I used VASP 6.6.1 with PBEsol to calculate the gap between filled and empty levels and substitution energy of 15 sulfur-doped crystals that contain oxygen, and the table lists the results.

```
crystal    crystal structure                     defect  gap between filled and empty levels (eV)  substitution energy (eV)
NaNO2                   Imm2  S-doped, cell of 32 atoms                                       0.7                     -1.50
ZnHgO2                  P3m1  S-doped, cell of 36 atoms                                       0.0                      0.85
InAgSe2O8               C2/m  S-doped, cell of 48 atoms                                       0.8                      1.56
PbO2                  rutile  S-doped, cell of 24 atoms                                       0.1                      2.20
MoBi6O12                 R-3  S-doped, cell of 38 atoms                                       1.6                      2.96
Ba2LaNbO6               C2/m  S-doped, cell of 40 atoms                                       2.8                      3.05
Li3TaO4                 C2/c  S-doped, cell of 32 atoms                                       3.0                      3.84
Si3Bi2O9              P6_3/m  S-doped, cell of 28 atoms                                       3.2                      3.94
LuVO4               I4_1/amd  S-doped, cell of 36 atoms                                       2.2                      3.98
NbGaO4                  C2/m  S-doped, cell of 36 atoms                                       2.5                      4.10
Ti4Bi2O11               C2/m  S-doped, cell of 34 atoms                                       2.1                      4.14
LiNbO3                   R3c  S-doped, cell of 40 atoms                                       2.0                      4.17
Sr3Al2O6              I4/mmm  S-doped, cell of 44 atoms                                       1.5                      4.65
ZrHfO4                    Pc  S-doped, cell of 24 atoms                                       3.2                      4.72
Ca2SiO4               I4/mmm  S-doped, cell of 35 atoms                                       3.7                      6.23
```

Among these crystals, the gap between filled and empty levels reaches its maximum of 3.7 eV for S-doped Ca2SiO4 and its minimum of 0.0 eV for S-doped ZnHgO2. A larger gap between filled and empty levels usually goes together with a higher substitution energy in this table. The tendency does not hold for S-doped Ba2LaNbO6 and S-doped Sr3Al2O6. The gap between filled and empty levels is 2.8 eV for S-doped Ba2LaNbO6 and 1.5 eV for S-doped Sr3Al2O6, so it is larger for S-doped Ba2LaNbO6, whereas the substitution energy of S-doped Ba2LaNbO6 (3.05 eV) is lower than that of S-doped Sr3Al2O6 (4.65 eV). Each defect is neutral, and its energy is stated for atoms exchanged with the pure elements.